Crystals of space group Fmm2: density and density of states near the Fermi level

Here are 6 crystals of space group Fmm2, each with its density and density of states near the Fermi level. The numbers come from calculations with PBEsol, run in VASP 6.6.1.

<table>
<tr><th>crystal</th><th>density (g/cm³)</th><th>DOS within 0.2 eV of the Fermi level (states/eV per atom)</th></tr>
<tr><td>ZrTa2NbSi2</td><td>10.1</td><td>0.62</td></tr>
<tr><td>CuPd5As2P2</td><td>7.7</td><td>0.61</td></tr>
<tr><td>Fe3CoB2</td><td>8.0</td><td>0.72</td></tr>
<tr><td>K2HgSnTe2S2</td><td>4.1</td><td>0.12</td></tr>
<tr><td>SiGeSn2</td><td>6.4</td><td>0.37</td></tr>
<tr><td>TiWMoSi6</td><td>6.8</td><td>0.32</td></tr>
</table>

The density is highest for ZrTa2NbSi2 (10.1 g/cm³) and lowest for K2HgSnTe2S2 (4.1 g/cm³). There is a clear tendency here. The density is usually higher when the density of states near the Fermi level is higher. Fe3CoB2 and ZrTa2NbSi2 go against this tendency. Fe3CoB2 has the higher density of states near the Fermi level, 0.72 states/eV per atom against 0.62 states/eV per atom. Yet its density is lower, 8.0 g/cm³ against 10.1 g/cm³.